Computed longitudinal speed of sound and Debye temperature for a set of crystals of three elements

The table below gives the longitudinal speed of sound and Debye temperature for 9 crystals of three elements. All values were obtained from GFN1-xTB calculations carried out in tblite.

| crystal | structure | longitudinal speed of sound (km/s) | elastic Debye temperature (K) |
|---|---|---|---|
| B4P3N | P-43m | 11.643 | 1096.07 |
| TiSi4C5 | I-4m2 | 9.818 | 791.59 |
| GeSnC8 | R3m | 8.747 | 741.54 |
| Ti4CN3 | Pm-3m | 8.588 | 729.73 |
| Al5As3P2 | Imm2 | 5.855 | 377.44 |
| Be4Te3Se | P-4m2 | 5.720 | 413.56 |
| SiGe4Sn3 | P-43m | 4.384 | 240.26 |
| Ga4InAs5 | I-4 | 4.263 | 260.12 |
| In7As3P4 | R3m | 4.170 | 221.84 |

With a longitudinal speed of sound of 11.643 km/s, B4P3N stands at the upper end of the range, while In7As3P4, at 4.170 km/s, marks the lower end. In general, the Debye temperature increases with the longitudinal speed of sound, so that a higher longitudinal speed of sound mostly goes along with a higher Debye temperature. Comparing Al5As3P2 and Be4Te3Se shows a deviation from this behaviour, since Al5As3P2 combines a higher longitudinal speed of sound (5.855 km/s against 5.720 km/s) with a Debye temperature that is lower (377.44 K against 413.56 K). Separating the 3 crystals that contain arsenic from the rest gives mean values of the longitudinal speed of sound of 4.763 km/s and 8.150 km/s, respectively.